The table lists the density, volume per atom and elastic constant C12 of 21 crystals that contain silver. All values were calculated with PET-OMAD-S in UPET 0.3.1.

```
crystal             density (g/cm³)  volume per atom (Å³)  C12 (GPa)
Zn2AlAg2As (P4mm)               7.4                  16.9       70.9
Ag3As (Cu3Au type)              9.7                  17.0       87.9
AlAgS2 (I-42d)                  4.0                  20.7       65.9
ScGaAg2 (Heusler)               8.0                  17.1       93.8
MgInAgSn (F-43m)                6.9                  21.9       62.1
Cu3Ag3Sn2 (P4mm)                9.6                  16.3      104.0
GaAgSiSe4 (I-4)                 5.0                  24.6       18.6
Ba2Ag2CS (P-6m2)                6.4                  23.1       61.5
Cu2AgSn (P-6m2)                 8.5                  17.3      106.6
La2ZnAgSb4 (P-4m2)              7.7                  25.2       53.1
AgPtMo6 (Pm-3)                 11.9                  15.3      156.9
YAg2 (I4/mmm)                   8.2                  20.5       76.3
SrAg2Si2 (I4/mmm)               6.1                  19.5       28.3
Cs2InAgBr6 (Fm-3m)              4.9                  32.5       18.0
Hf2AgN3 (R-3m)                 10.5                  13.3      131.4
CuAgSe (P4/nmm)                 8.2                  16.8       67.4
Zn2CuAg (P4/mmm)                9.2                  13.7      101.2
CdAg (CsCl type)               10.1                  18.1       89.8
LaAg3Si2 (P6/mmm)               7.6                  18.9       80.5
Lu4Ag2AuRu (R-3m)              12.3                  20.5       75.7
Ta2AgRu (I4/mmm)               14.8                  16.0      218.1
```

The highest elastic constant C12 in the table belongs to Ta2AgRu, with 218.1 GPa. The lowest belongs to Cs2InAgBr6, with 18.0 GPa. The table shows a tendency. A higher elastic constant C12 usually comes with a smaller volume per atom. Compare CdAg with CuAgSe. CdAg has the higher elastic constant C12 of the two, 89.8 GPa against 67.4 GPa. Its volume per atom is still larger, 18.1 Å³ against 16.8 Å³. This pair is an exception. The mean elastic constant C12 is 42.5 GPa for the 3 crystals that contain silicon. For the rest it is 91.1 GPa.